### Crystals of space group Immm that contain oxygen: calculated band gaps

Here are the band gaps I calculated for 9 crystals of space group Immm that contain oxygen, using PBE as implemented in FLEUR. The mean atomic mass follows from the formula of each crystal and is not one of the calculated results.

```
crystal    band gap (eV)  mean atomic mass (u)
Mg4CoO5              0.0                  23.6
Zn4CoO5              0.0                  40.0
Sr2PdO3              0.2                  54.9
GeSn3O8              0.6                  46.4
Hf2GeO6              0.8                  58.4
SiSn3O8              1.2                  42.7
Hf2TiO6              1.6                  55.6
TiSiSn2O8            1.7                  36.8
Mg2ZnO3              2.7                  27.0
```

Sorting the table by band gap does not bring the mean atomic mass into any recognisable order.